## Films with (11-20) faces: surface energy, band gap and ionisation energy

Calculations with PBEsol in GPAW were performed for 8 films with (11-20) faces, and the resulting surface energy, band gap and ionisation energy are collected in the table below.

```
crystal          crystal structure    film  surface energy (J/m²)  band gap (eV)  ionisation energy (eV)
ZnSiN2(11-20)                 P3m1   7.6 Å                    1.2           1.12                    5.25
ZnCdSeS(11-20)                 R3m   6.0 Å                    0.4           1.82                    5.79
InAlSb2(11-20)                 R3m   9.0 Å                    0.5           0.74                    4.78
BaMgC2O6(11-20)               R-3m   7.5 Å                    0.8           3.82                    6.46
In3SbAs2(11-20)               P3m1   4.4 Å                    0.4           1.34                    5.01
TaAgO3(11-20)                 R-3c  11.0 Å                    0.9           1.85                    5.68
InCuO2(11-20)             P6_3/mmc   8.3 Å                    1.0           0.28                    4.62
ZnCdO2(11-20)                 P3m1   6.8 Å                    0.8           0.90                    5.89
```

Crystals with a larger band gap mostly have a higher ionisation energy as well. An exception is found in In3SbAs2(11-20) and ZnCdO2(11-20): In3SbAs2(11-20) has the larger band gap of the two (1.34 eV against 0.90 eV), yet its ionisation energy is lower than that of ZnCdO2(11-20) (5.01 eV against 5.89 eV).

In this set, the band gap is largest for BaMgC2O6(11-20) and smallest for InCuO2(11-20), with values of 3.82 eV and 0.28 eV. The mean band gap is 0.79 eV among the 3 crystals that contain indium and 1.90 eV among those that do not.